Results table: densities of states near the Fermi level of crystals that contain carbon

The table below lists the densities of states near the Fermi level of 19 crystals that contain carbon, calculated with LDA in GPAW. The crystal structures had been relaxed with r2SCAN+rVV10 before these calculations. Mean atomic mass in the table comes from the chemical formula, not from the calculations.

```
crystal,structure,DOS within 0.2 eV of the Fermi level (states/eV per atom),mean atomic mass (u)
Ge3C,Imm2,0.09,57.5
Si3GeC4,Pmm2,0.17,25.6
SiGeC,P-3m1,0.18,37.6
GeC,P3m1,0.19,42.3
Si2SnC3,P3m1,0.25,35.2
SiPb3C2,P3m1,0.28,112.3
SiSn3C2,P3m1,0.30,68.0
SiPbC2,Pmm2,0.32,64.8
GePb3C4,Pmm2,0.33,92.8
SiGe2C,P3m1,0.33,46.3
TaSi3Ge2C2,P3m1,0.37,54.3
HfSiC2,Pmm2,0.38,57.6
TiSiC2,Pmm2,0.41,25.0
Ge2SnC,P3m1,0.43,69.0
TaSi2C3,P3m1,0.47,45.5
Ge2PbC,P3m1,0.48,91.1
TiSi2C3,P3m1,0.50,23.3
Se2C,CdI2 type,0.58,56.7
Te2C,CdI2 type,0.63,89.1
```

The highest density of states near the Fermi level in the table belongs to Te2C (0.63 states/eV per atom), the lowest to Ge3C (0.09 states/eV per atom). No clear relation between density of states near the Fermi level and mean atomic mass shows up in this table. For the 9 entries that contain germanium, the mean density of states near the Fermi level comes to 0.29 states/eV per atom. For the rest it is 0.41 states/eV per atom.